# Comparison of ionisation energy, minimum direct gap and electron affinity across films with (100) faces

This table collects the ionisation energy, minimum direct gap and electron affinity of 11 films with (100) faces. The values come from PBE calculations carried out in CP2K 2026.2. The structures used here are those obtained by relaxation with PBEsol.

| crystal | crystal structure | film | ionisation energy (eV) | minimum direct gap (eV) | electron affinity (eV) |
|---|---|---|---|---|---|
| HfTiO4(100) | P2_1 | 14.6 Å | 7.3 | 2.307 | 4.99 |
| ZrTiO4(100) | C2 | 7.3 Å | 7.6 | 3.082 | 4.53 |
| AlInO3(100) | C2/m | 18.9 Å | 6.7 | 2.627 | 4.11 |
| Sc2InN3(100) | C2/m | 9.6 Å | 4.1 | 0.294 | 3.81 |
| ZrGeO4(100) | I-4m2 | 7.6 Å | 6.6 | 3.027 | 3.80 |
| Sr2HfSnO6(100) | I4/m | 11.4 Å | 6.1 | 2.660 | 3.49 |
| SnPb4Se5(100) | I4/mmm | 4.3 Å | 4.7 | 1.387 | 3.37 |
| SiGe4Sn(100) | Imm2 | 4.1 Å, H-capped | 4.9 | 1.504 | 3.37 |
| CdPb3Te4(100) | C2/m | 14.6 Å | 4.1 | 0.837 | 3.30 |
| RbTlO(100) | P4/nmm | 7.6 Å | 3.5 | 1.171 | 2.78 |
| Mg5ZnO6(100) | C2/m | 12.7 Å | 5.3 | 3.518 | 1.93 |

Where the minimum direct gap is larger, the ionisation energy is mostly higher too. The trend does not hold for Mg5ZnO6(100) against HfTiO4(100). Although Mg5ZnO6(100) has a larger minimum direct gap, 3.518 eV compared with 2.307 eV, its ionisation energy of 5.3 eV is lower than the 7.3 eV of HfTiO4(100).